### Crystals of space group C2/m: formation energies

For 7 crystals of space group C2/m, the table gives the formation energies as calculated with PBE in Quantum ESPRESSO. Unlike the other columns, the mean atomic mass is not calculated but taken from the formula.

```
crystal    mean atomic mass (u)  formation energy (eV/atom)
SrRuO3                     47.3                      -1.746
Pd3Pt2                    141.9                      -0.019
Ba3Cd2As4                 104.1                      -0.862
Ir3RuSi8                   75.2                      -0.426
YSc2N3                     36.8                      -1.810
Ge5Pb                      95.1                       0.156
Sc3Ga2N5                   34.4                      -1.110
```

- For the formation energy, the extremes are Ge5Pb at 0.156 eV/atom and YSc2N3 at -1.810 eV/atom.
- A higher formation energy mostly goes with a higher mean atomic mass in this table.
- Against this tendency, Ir3RuSi8 has a higher formation energy than Ba3Cd2As4 (-0.426 eV/atom against -0.862 eV/atom) and still a lower mean atomic mass (75.2 u against 104.1 u).